11 crystals of three elements with their band gaps, calculated with rSCAN in GPAW 26.7.0. Before these calculations, all structures were relaxed with PBEsol. Mean atomic mass comes from the formula alone.

```
crystal	structure	mean atomic mass (u)	band gap (eV)
NbWMo2	Heusler	117	0.00
TaAlC2	P3m1	58	0.00
In4SbAs3	P-43m	101	0.00
TiTaC2	R-3m	63	0.00
MgPdTe4	P2_1/c	107	0.00
GaCuSe2	I-42d	73	0.51
NaBiSe2	R-3m	97	1.45
SiSn5C6	P31m	58	1.81
ScInO3	P3m1	42	2.77
ZrTiO4	P-4m2	34	2.80
LaOF	P4/nmm	58	2.82
```

- On the whole, the higher the mean atomic mass, the smaller the band gap.
- For NaBiSe2 the mean atomic mass is higher than for TaAlC2 (97 u, 58 u), but the band gap is larger (1.45 eV, 0.00 eV).
- A further exception: although the mean atomic mass of LaOF (58 u) is higher than that of ScInO3 (42 u), the band gap of LaOF (2.82 eV) is larger than that of ScInO3 (2.77 eV).
- Crystals that contain oxygen (3 of them) average 2.80 eV in band gap, against 0.47 eV for the others.